The table lists the density and elastic constant C44 of 8 crystals that contain oxygen, calculated with PET-OMat-S in UPET. The mean atomic mass was not calculated but followed directly from the formula of each crystal.

| crystal | density (g/cm³) | mean atomic mass (u) | C44 (GPa) |
|---|---|---|---|
| Ba2Ca3As2O2 (I4/mmm) | 4.2 | 64.08 | 19.6 |
| Ba2VNiO6 (P4/mmm) | 6.1 | 48.03 | 85.3 |
| K2NbBiO6 (P4/mmm) | 5.5 | 47.61 | 65.7 |
| La2AlCoO6 (P4/mmm) | 6.9 | 45.97 | 113.8 |
| CaAs2O6 (P-31m) | 4.4 | 31.77 | 42.2 |
| MgGeO3 (R-3) | 4.8 | 28.99 | 74.7 |
| Mg2TiGeO6 (R3) | 4.3 | 26.51 | 71.5 |
| CoNiC2O6 (R-3) | 4.1 | 23.76 | 51.8 |

Among these crystals, the elastic constant C44 reached its maximum of 113.8 GPa for La2AlCoO6 and its minimum of 19.6 GPa for Ba2Ca3As2O2. In most cases, a higher elastic constant C44 was accompanied by a higher density. An exception was MgGeO3, whose elastic constant C44 of 74.7 GPa exceeded the 65.7 GPa of K2NbBiO6, while its density of 4.8 g/cm³ was lower than the 5.5 g/cm³ of K2NbBiO6. The calculations say nothing about whether each of these crystals can be prepared. Some have only been proposed in theory.